Calculated density of states near the Fermi level and formation energy of crystals that contain titanium

The following table contains calculated values of the density of states near the Fermi level and formation energy for 18 crystals that contain titanium. The calculations were carried out in CP2K 2026.2 with PBE. The mean atomic mass is included for reference. It is obtained from the formula, not from the calculations.

| crystal | structure | mean atomic mass (u) | DOS within 0.2 eV of the Fermi level (states/eV per atom) | formation energy (eV/atom) |
|---|---|---|---|---|
| TiGa8 | I4/mmm | 67.3 | 0.666 | -0.0273 |
| TiMo2 | I4/mmm | 79.9 | 0.798 | -0.1614 |
| TiVWC | R3m | 73.7 | 0.771 | -0.2142 |
| Hf2TiVSi4 | Pmm2 | 71.0 | 0.641 | -0.4030 |
| Ti6Sn2B | P-62m | 59.5 | 0.686 | -0.4034 |
| Hf2TiNbSi4 | Pmmm | 76.3 | 0.564 | -0.4409 |
| HfTiGe2 | Amm2 | 92.9 | 0.457 | -0.4459 |
| HfTi2NbSi4 | Pmmm | 59.9 | 0.579 | -0.4609 |
| ZrTiSiGe | Pmm2 | 60.0 | 0.435 | -0.5249 |
| Ti3CoSi4 | Pm | 39.4 | 0.582 | -0.5494 |
| TiNbAlC | P-6m2 | 44.9 | 0.351 | -0.6966 |
| TiTaN2 | P3m1 | 64.2 | 0.719 | -1.1206 |
| TiSe | Pnma | 63.4 | 0.584 | -1.1245 |
| LuTi2S4I | P4/mmm | 65.7 | 0.539 | -1.3148 |
| NaLaTi2S6 | P4/mmm | 45.0 | 0.215 | -1.4142 |
| ZrHf2Ti2N5 | I4/mmm | 61.4 | 0.379 | -1.7634 |
| TiTaPb2O6 | Pmm2 | 73.9 | 0.332 | -2.1985 |
| SrCaTiRuO6 | P4mm | 37.3 | 0.353 | -2.4410 |

The highest formation energy in the table is found for TiGa8 (-0.0273 eV/atom), the lowest for SrCaTiRuO6 (-2.4410 eV/atom). Crystals with a higher formation energy mostly have a higher density of states near the Fermi level as well. This does not hold for Hf2TiNbSi4 and TiTaN2. The formation energy of Hf2TiNbSi4 is higher (-0.4409 eV/atom against -1.1206 eV/atom), but its density of states near the Fermi level is lower (0.564 states/eV per atom against 0.719 states/eV per atom).